The table below collects the minimum direct gap, ionisation energy and surface energy relative to the bulk and H2 for 6 films that contain silicon, computed with PBEsol in the unnamed plane-wave code.

```
crystal          crystal structure              film  minimum direct gap (eV)  ionisation energy (eV)  surface energy against bulk and H2 (J/m²)
Si3Sn(11-20)                  P3m1  10.0 Å, H-capped                     1.52                   4.546                                      0.118
Si2Sn(101)                I4_1/amd  12.0 Å, H-capped                     0.57                   4.328                                      0.207
SiSn(010)                       Cm   8.4 Å, H-capped                     0.92                   4.551                                      0.229
SiGeSn(11-20)                 P3m1   4.2 Å, H-capped                     1.93                   4.944                                      0.263
SiGe3Sn2(11-20)               P3m1   4.2 Å, H-capped                     1.92                   4.922                                      0.293
SiGe(10-10)                   R-3m   4.6 Å, H-capped                     1.94                   5.025                                      0.342
```

If we look down the ionisation energy column, SiGe(10-10) has the highest ionisation energy, 5.025 eV, while Si2Sn(101) has the lowest ionisation energy, 4.328 eV. Most of the time, the crystal with the higher ionisation energy is also the one with the larger minimum direct gap.

One exception is SiSn(010) against Si3Sn(11-20): SiSn(010) has the higher ionisation energy (4.551 eV against 4.546 eV), yet its minimum direct gap is smaller, 0.92 eV against 1.52 eV. Now Si3Sn(11-20) and SiSn(010) are almost equal in ionisation energy, 4.546 eV and 4.551 eV, yet their minimum direct gap differs clearly, 1.52 eV against 0.92 eV. On average, the 3 crystals that contain germanium come to an ionisation energy of 4.964 eV, while the remaining crystals average 4.475 eV.